## Electron affinity and band gap in a set of films with (10-10) faces

The unnamed code was used with PBEsol for all entries. The table holds electron affinity and band gap. It covers 6 films with (10-10) faces.

```
crystal         crystal structure              film  electron affinity (eV)  band gap (eV)
SrCa2F6(10-10)              P-3m1            10.2 Å                     1.3           5.91
SiC(10-10)                 P6_3mc   8.0 Å, H-capped                     2.4           2.64
AlAgO2(10-10)            P6_3/mmc             7.5 Å                     4.1           1.13
Ge(10-10)                P6_3/mmc  13.8 Å, H-capped                     3.7           0.42
ZrSiC2(10-10)              P6_3mc            14.3 Å                     3.0           0.24
CdO(10-10)               wurtzite            15.7 Å                     5.5           0.17
```

- Among these crystals, CdO(10-10) has the largest electron affinity. SrCa2F6(10-10) has the smallest one.
- There is an inverse trend here. Where the electron affinity is larger, the band gap is mostly smaller.
- Not every pair fits. AlAgO2(10-10) has the larger electron affinity, 4.1 eV compared with 3.0 eV for ZrSiC2(10-10). Its band gap, 1.13 eV, is larger than the 0.24 eV of ZrSiC2(10-10).